## Table of band gap and Debye temperature for crystals of three elements

For 12 crystals of three elements, the band gap and Debye temperature were calculated with PBE using VASP 6.6.1, and the results are given below.

```
crystal            band gap (eV)  elastic Debye temperature (K)
ScTaO4 (Cmmm)                2.5                            543
SnSiO4 (I4_1/amd)            1.9                            595
Sr2NF (R-3m)                 1.5                            332
LiBeAs (P6_3/mmc)            1.3                            436
MgCd2Te3 (P6_3mc)            1.0                            162
ZnCdSe2 (I-42d)              0.7                            220
Mn6FePd (Pm-3)               0.0                            438
Sn4As3P (Pm-3m)              0.0                            268
Sn4Se3S (Pm-3m)              0.0                            248
Ru2SiAs (Heusler)            0.0                            445
Y4PN3 (Pm-3m)                0.0                            546
FeCoNi2 (Pmm2)               0.0                            454
```

Within this set of crystals, the band gap cannot be inferred from the Debye temperature, since no clear connection between the two is present. Among the listed crystals, the Debye temperature of SnSiO4 is highest and that of MgCd2Te3 is lowest, with 595 K and 162 K respectively. The Debye temperature of ScTaO4 is 543 K and that of Y4PN3 is 546 K, so the two are close in this respect. Their band gap, however, is 2.5 eV and 0.0 eV respectively. Band gaps obtained with PBE are, as a rule, smaller than measured band gaps.